Table of mean nearest-neighbour distance and surface energy for films with (110) faces

The table lists the mean nearest-neighbour distance and surface energy of 9 films with (110) faces, calculated with MACE-MPA-0+D3(BJ) in MACE 0.3.16.

```
crystal    crystal structure    film  mean nearest-neighbour distance (Å)  surface energy (J/m²)
CdTe(110)        zinc blende   4.7 Å                                 2.78                    0.3
Na2S(110)       antifluorite  13.9 Å                                 2.77                    0.6
AlSb(110)        zinc blende  19.5 Å                                 2.65                    0.7
InAs(110)        zinc blende  10.9 Å                                 2.63                    0.7
MgSe(110)          rock salt   7.8 Å                                 2.60                    0.9
ZnSe(110)        zinc blende  12.2 Å                                 2.43                    0.6
NbN(110)              I4_1md  17.5 Å                                 2.19                    3.3
HfO2(110)           I4_1/amd   5.7 Å                                 1.96                    1.7
TiO2(110)             rutile   9.6 Å                                 1.89                    1.0
```

In most cases, a crystal with a larger mean nearest-neighbour distance has a lower surface energy. AlSb(110) has a larger mean nearest-neighbour distance than ZnSe(110) (2.65 Å against 2.43 Å). Its surface energy, at 0.7 J/m², is nevertheless higher than the 0.6 J/m² of ZnSe(110). At 2.78 Å, the mean nearest-neighbour distance of CdTe(110) is the largest in the table. That of TiO2(110), at 1.89 Å, is the smallest.